Each row is one of 10 films that contain sulfur. The columns hold the surface energy, work function and band gap. We calculated them in VASP with PBE.

```
crystal        crystal structure    film  surface energy (J/m²)  work function (eV)  band gap (eV)
Hf2S(10-10)             P6_3/mmc  11.7 Å                  2.042                 3.9          0.000
TiS(11-20)               WC type   9.8 Å                  1.651                 3.6          0.000
Rb2PtS2(100)                Immm   7.4 Å                  0.801                 2.9          0.000
CuAsS(010)                  Pnma   7.7 Å                  0.371                 5.0          0.000
NiSbS(001)                 P2_13  11.9 Å                  0.441                 4.7          0.000
TaInS2(11-20)              P-6m2   8.3 Å                  1.082                 4.1          0.000
VS(100)                     Pnma  11.7 Å                  0.995                 5.0          0.000
Ti4CS(100)                 I-4m2   8.9 Å                  1.087                 3.5          0.000
Ni3S2(0001)                  R32   4.8 Å                  1.213                 5.3          0.000
Nb2CS(010)                  Imm2   9.5 Å                  2.245                 4.5          0.000
```

In this table, the work function and the surface energy show no clear relation. Nb2CS(010) has the highest surface energy in the table, at 2.245 J/m². CuAsS(010) has the lowest surface energy, at 0.371 J/m².